**Data on films with (100) faces: density of states near the Fermi level, mean nearest-neighbour distance and work function**

For each of 10 films with (100) faces, the table gives the density of states near the Fermi level, mean nearest-neighbour distance and work function as calculated with PBEsol in the unnamed code.

```
crystal          crystal structure                     film  DOS within 0.2 eV of the Fermi level (states/eV per atom)  mean nearest-neighbour distance (Å)  work function (eV)
Ca2CuCl2O2(100)             I4/mmm                    7.6 Å                                                        0.4                               2.2582                 5.1
RuB2(100)                        –  10 Å, Ru at the surface                                                        0.3                               1.8960                 5.1
Co2Ru5B14(100)                   –  10 Å, Co at the surface                                                        0.3                               1.8749                 5.1
Fe3Ni2Pt(100)                 Pmma                    5.5 Å                                                        1.0                               2.4573                 4.9
Al4CoNiRu2(100)             I4/mmm                   10.4 Å                                                        0.7                               2.4753                 4.9
Gd2CuO4(100)                I4/mmm                    5.8 Å                                                        0.2                               2.0680                 4.3
Ta6Nb(100)                    C2/m                   10.3 Å                                                        1.3                               2.7494                 4.2
Hf2TiN3(100)                P2_1/m                   16.2 Å                                                        0.4                               2.1247                 4.0
BaPtSi3(100)                  I4mm                   11.0 Å                                                        0.4                               2.5983                 3.6
LaCeMg4Zn4(100)                  –   9 Å, Ce at the surface                                                        1.5                               2.7108                 3.5
```

At 2.7494 Å, the mean nearest-neighbour distance of Ta6Nb(100) is the largest in the table. The mean nearest-neighbour distance of Co2Ru5B14(100), at 1.8749 Å, is the smallest. There is a general tendency for a higher density of states near the Fermi level to be accompanied by a larger mean nearest-neighbour distance. Compare Fe3Ni2Pt(100) with BaPtSi3(100): the density of states near the Fermi level is 1.0 states/eV per atom for Fe3Ni2Pt(100) and 0.4 states/eV per atom for BaPtSi3(100), so higher for Fe3Ni2Pt(100), whereas the mean nearest-neighbour distance of Fe3Ni2Pt(100), 2.4573 Å, is smaller than that of BaPtSi3(100), 2.5983 Å.